**Gap between filled and empty levels and maximum atomic spin moment for point defects in crystals that contain germanium**

Listed are 11 point defects in crystals that contain germanium with their gap between filled and empty levels and maximum atomic spin moment, all computed at the PBE level in SIESTA. Before these calculations, each structure was relaxed with r2SCAN.

| crystal | crystal structure | defect | gap between filled and empty levels (eV) | max. spin moment of an atom (μB) |
|---|---|---|---|---|
| SiGeO4 | C2 | Si vacancy, cell of 35 atoms | 0.4 | 0.824 |
| Mg2SiGeN4 | I-4 | Si vacancy, cell of 39 atoms | 0.4 | 0.729 |
| ZrHfGe2O8 | I-4 | Ge vacancy (site 1 of 2), cell of 23 atoms | 0.4 | 0.720 |
| Ge2Se3S | C2 | 4.17% As | 0.6 | 0.688 |
| SiGe5N8 | I-4 | N interstitial, cell of 29 atoms | 0.3 | 0.387 |
| Si5Ge7N16 | P1 | N interstitial, cell of 29 atoms | 0.7 | 0.377 |
| MgZnGe4O10 | Amm2 | Zn-on-Ge antisite (site 2 of 2), cell of 48 atoms | 0.0 | 0.358 |
| Si3GeO8 | C2 | B-doped, cell of 48 atoms | 0.2 | 0.307 |
| Si3Ge3N8 | C2 | Sb-doped, cell of 28 atoms | 0.0 | 0.220 |
| SiGe3O8 | P2 | In-doped, cell of 24 atoms | 0.0 | 0.218 |
| Mg2HfGeO6 | R3 | Bi-doped, cell of 40 atoms | 0.2 | 0.189 |

A larger maximum atomic spin moment tends to go with a larger gap between filled and empty levels. The tendency fails for the Si vacancy in SiGeO4 compared with the N interstitial in Si5Ge7N16: maximum atomic spin moment 0.824 μB against 0.377 μB, yet gap between filled and empty levels 0.4 eV against 0.7 eV, so its gap between filled and empty levels is smaller despite its larger maximum atomic spin moment. The maximum atomic spin moment is largest for the Si vacancy in SiGeO4 and smallest for Bi-doped Mg2HfGeO6, at 0.824 μB and 0.189 μB.